The table lists the minimum optical phonon frequency and maximum zone-centre phonon frequency without LO shift of 11 crystals that contain hafnium, calculated with PBEsol in GPAW 26.7.0. The mean atomic mass is not a result of the calculations but follows from the formula.

```json
[
  {"crystal": "Mg4HfN4 (P-43m)", "min. optical phonon at Γ (cm⁻¹)": 201, "max. phonon at Γ, no LO shift (cm⁻¹)": 679.0, "mean atomic mass (u)": 36.86},
  {"crystal": "Hf2TaNbC4 (P4/mmm)", "min. optical phonon at Γ (cm⁻¹)": 116, "max. phonon at Γ, no LO shift (cm⁻¹)": 674.5, "mean atomic mass (u)": 84.86},
  {"crystal": "ZrHfN2 (P4/mmm)", "min. optical phonon at Γ (cm⁻¹)": 178, "max. phonon at Γ, no LO shift (cm⁻¹)": 517.5, "mean atomic mass (u)": 74.43},
  {"crystal": "Hf4P4C (I4/mmm)", "min. optical phonon at Γ (cm⁻¹)": 14, "max. phonon at Γ, no LO shift (cm⁻¹)": 445.3, "mean atomic mass (u)": 94.43},
  {"crystal": "HfSi5Ge6 (C2)", "min. optical phonon at Γ (cm⁻¹)": 44, "max. phonon at Γ, no LO shift (cm⁻¹)": 393.7, "mean atomic mass (u)": 62.89},
  {"crystal": "BaHfS3 (P3m1)", "min. optical phonon at Γ (cm⁻¹)": 75, "max. phonon at Γ, no LO shift (cm⁻¹)": 366.7, "mean atomic mass (u)": 82.40},
  {"crystal": "HfS (WC type)", "min. optical phonon at Γ (cm⁻¹)": 315, "max. phonon at Γ, no LO shift (cm⁻¹)": 324.2, "mean atomic mass (u)": 105.28},
  {"crystal": "HfMoAs4 (Cm)", "min. optical phonon at Γ (cm⁻¹)": 115, "max. phonon at Γ, no LO shift (cm⁻¹)": 288.6, "mean atomic mass (u)": 95.69},
  {"crystal": "HfNiGe (half-Heusler)", "min. optical phonon at Γ (cm⁻¹)": 200, "max. phonon at Γ, no LO shift (cm⁻¹)": 250.6, "mean atomic mass (u)": 103.27},
  {"crystal": "HfTe (WC type)", "min. optical phonon at Γ (cm⁻¹)": 182, "max. phonon at Γ, no LO shift (cm⁻¹)": 186.8, "mean atomic mass (u)": 153.05},
  {"crystal": "HfWTe8 (P422)", "min. optical phonon at Γ (cm⁻¹)": 53, "max. phonon at Γ, no LO shift (cm⁻¹)": 180.2, "mean atomic mass (u)": 138.31}
]
```

HfWTe8 shows the lowest maximum zone-centre phonon frequency without LO shift, 180.2 cm⁻¹, and Mg4HfN4 the highest, 679.0 cm⁻¹. Crystals with a higher maximum zone-centre phonon frequency without LO shift mostly have a lower mean atomic mass. Hf2TaNbC4 and HfSi5Ge6 go against this tendency: Hf2TaNbC4 has the higher maximum zone-centre phonon frequency without LO shift (674.5 cm⁻¹ against 393.7 cm⁻¹), yet its mean atomic mass is higher (84.86 u against 62.89 u). Compare Mg4HfN4 and Hf2TaNbC4: similar maximum zone-centre phonon frequencies without LO shift (679.0 cm⁻¹, 674.5 cm⁻¹), clearly different mean atomic masses (36.86 u, 84.86 u).